### Calculated maximum shift of a host atom and defect formation energy for point defects in crystals that contain sulfur

For 8 point defects in crystals that contain sulfur we calculated the maximum shift of a host atom and defect formation energy with PET-OMat-S in UPET 0.3.1, and the table collects the results.

| crystal | crystal structure | defect | max. shift of a host atom (Å) | defect formation energy (eV) |
|---|---|---|---|---|
| Cd2SeS | P-4m2 | S-on-Se antisite, cell of 32 atoms | 0.09 | 0.0 |
| Hf2TiS6 | – | Hf-on-Ti antisite, sheet, cell of 36 atoms | 0.09 | -0.9 |
| TlNi2S2 | I4/mmm | Tl vacancy, cell of 24 atoms | 0.19 | 0.2 |
| MgNi4S8 | R-3m | S vacancy (3-fold site), cell of 25 atoms | 0.31 | 0.3 |
| Cd4TeSeS2 | Amm2 | Cd-on-Te antisite, cell of 32 atoms | 0.73 | 2.7 |
| ZrHf2S6 | – | Zr vacancy, sheet, cell of 35 atoms | 0.79 | 7.0 |
| TlBiS2 | R-3m | S interstitial, +1.5% biaxial strain in the (0001) plane, cell of 29 atoms | 0.80 | 1.0 |
| Na3AuS2 | R-3c | S vacancy, cell of 23 atoms | 1.98 | 2.5 |

As a rough pattern, crystals with a larger maximum shift of a host atom also tend to have a higher defect formation energy, though not every pair follows it. The S interstitial in TlBiS2 and the Cd-on-Te antisite in Cd4TeSeS2 go against the trend. The S interstitial in TlBiS2 has the larger maximum shift of a host atom of the two (0.80 Å versus 0.73 Å), but its defect formation energy of 1.0 eV is lower than the 2.7 eV we get for the Cd-on-Te antisite in Cd4TeSeS2. The Zr vacancy in ZrHf2S6 (0.79 Å) and the S interstitial in TlBiS2 (0.80 Å) are close in maximum shift of a host atom. In defect formation energy they are clearly apart, at 7.0 eV and 1.0 eV. The energies refer to neutral defects, where atoms are exchanged with the pure elements.